## Results for point defects in crystals that contain oxygen: maximum atomic spin moment and gap between filled and empty levels

Here you'll find 20 point defects in crystals that contain oxygen. For each, the maximum atomic spin moment and gap between filled and empty levels were calculated with HLE17 in VASP. For the structures, we relied on a prior relaxation with r2SCAN.

```
crystal   crystal structure                                      defect  max. spin moment of an atom (μB)  gap between filled and empty levels (eV)
BaGeB2O6                R-3                  Ga-doped, cell of 70 atoms                             0.084                                      0.00
LaCuO2                 R-3m                                      25% Cd                             0.188                                      0.36
MgTiO3                  R3c                  Sb-doped, cell of 40 atoms                             0.207                                      0.00
SrO2                   Cmcm                   K-doped, cell of 36 atoms                             0.220                                      0.00
SiO2                 rutile                                     6.25% H                             0.238                                      1.00
CdSiSnO5               C2/c                  Al-doped, cell of 32 atoms                             0.254                                      0.05
Ta2O5                  Cmmm                  Pd-doped, cell of 28 atoms                             0.332                                      0.06
BeO                wurtzite  middle pair of P dopants, cell of 32 atoms                             0.394                                      1.47
PtO2                   Pnnm                Pt vacancy, cell of 23 atoms                             0.432                                      0.00
Cu2O                  Pn-3m                  Sb-doped, cell of 24 atoms                             0.473                                      0.08
AlCuO2             P6_3/mmc                  Pd-doped, cell of 32 atoms                             0.502                                      0.29
BiVO4              I4_1/amd                   W-doped, cell of 36 atoms                             0.517                                      0.00
LaTaO4               Cmc2_1                  Ba-doped, cell of 24 atoms                             0.523                                      0.66
SrHfO3               I4/mcm                                      25% Ta                             0.582                                      0.00
Ag3SeNO3                R3c                  Ge-doped, cell of 32 atoms                             0.752                                      0.28
TiO2                 rutile                                      25% La                             0.756                                      1.56
Ca2SnO4                Pbam                   C-doped, cell of 56 atoms                             0.934                                      2.49
V2O5                   Pmmn                  As-doped, cell of 28 atoms                             1.313                                      0.00
WO3                  P4/nmm                                      25% Fe                             1.704                                      0.00
YCuO2                  R-3m                  Co-doped, cell of 28 atoms                             1.973                                      2.25
```

There is no clear connection between the maximum atomic spin moment and the gap between filled and empty levels for these crystals.